## Crystals that contain cobalt: degree of spin polarisation near the Fermi level, maximum atomic spin moment and density of states near the Fermi level

The degree of spin polarisation near the Fermi level, maximum atomic spin moment and density of states near the Fermi level of 8 crystals that contain cobalt are shown below. They were computed with VASP at the BLYP level. The calculations used structures relaxed beforehand with PBE.

| crystal | degree of spin polarisation (%) | max. spin moment of an atom (μB) | DOS within 0.2 eV of the Fermi level (states/eV per atom) |
|---|---|---|---|
| La2ZrCoO6 (Fm-3m) | 86.9 | 0.9 | 0.328 |
| Lu2ZrCoO6 (Fm-3m) | 71.4 | 0.6 | 0.330 |
| Sr2MnCoO5 (P4/mmm) | 73.1 | 2.9 | 0.657 |
| CoCuHg2 (P4/mmm) | 60.8 | 1.2 | 1.004 |
| Fe2Co2Ni (R3m) | 57.1 | 2.5 | 1.008 |
| Fe4Co3Ni (Im-3m) | 73.6 | 2.7 | 1.119 |
| CoIr2Ru (C2/m) | 5.7 | 1.1 | 1.182 |
| Co3NiPt4 (Im-3m) | 82.5 | 2.0 | 1.751 |

In this table, the degree of spin polarisation near the Fermi level and the density of states near the Fermi level show no clear relation. Among these crystals, the degree of spin polarisation near the Fermi level is highest for La2ZrCoO6 and lowest for CoIr2Ru. The values are 86.9 % and 5.7 %.